For 19 films with (100) faces, the electron affinity and surface energy were calculated with LDA using VASP, and the results are given below.

| crystal | crystal structure | film | electron affinity (eV) | surface energy (J/m²) |
|---|---|---|---|---|
| Ag2Se(100) | Cmcm | 6.8 Å | 4.411 | 0.50 |
| Al2O3(100) | C2/m | 5.7 Å | 2.878 | 0.86 |
| TiSnO4(100) | I-4m2 | 3.8 Å | 5.101 | 0.85 |
| PbClF(100) | P4/nmm | 8.0 Å | 3.189 | 0.41 |
| CO2(100) | P4_12_12 | 8.0 Å | 4.141 | 0.56 |
| TaNbO5(100) | Pmn2_1 | 5.7 Å | 4.173 | 0.87 |
| Mg2ZnO3(100) | P2_1/m | 5.1 Å | 5.735 | 2.63 |
| Si2GeC(100) | Pmn2_1 | 8.4 Å | 4.666 | 1.32 |
| Li3AlGa2O6(100) | C2/m | 4.3 Å | 2.990 | 1.84 |
| GaIn2P3(100) | Imm2 | 4.0 Å | 3.926 | 0.68 |
| Ga3AsP2(100) | I-4m2 | 7.7 Å | 4.405 | 0.92 |
| Al3AsP2(100) | Imm2 | 7.8 Å | 4.586 | 1.00 |
| ZnHgF4(100) | Cmmm | 10.5 Å | 6.589 | 0.48 |
| Li2Bi2Se3S(100) | Imm2 | 14.0 Å | 4.372 | 0.38 |
| TaAlO4(100) | I-4m2 | 7.6 Å | 4.181 | 1.17 |
| HfSnO4(100) | Cmmm | 10.1 Å | 6.382 | 1.32 |
| Li2LuCl5(100) | I4/m | 12.1 Å | 4.230 | 0.55 |
| SnO2(100) | I4_1/amd | 4.0 Å | 5.813 | 1.11 |
| Mg3Zn2O5(100) | C2/m | 8.6 Å | 4.349 | 2.90 |

At 6.589 eV, the electron affinity of ZnHgF4(100) is the largest in the table. The smallest is that of Al2O3(100), at 2.878 eV. Sorting the crystals by surface energy reveals no clear pattern in the electron affinity.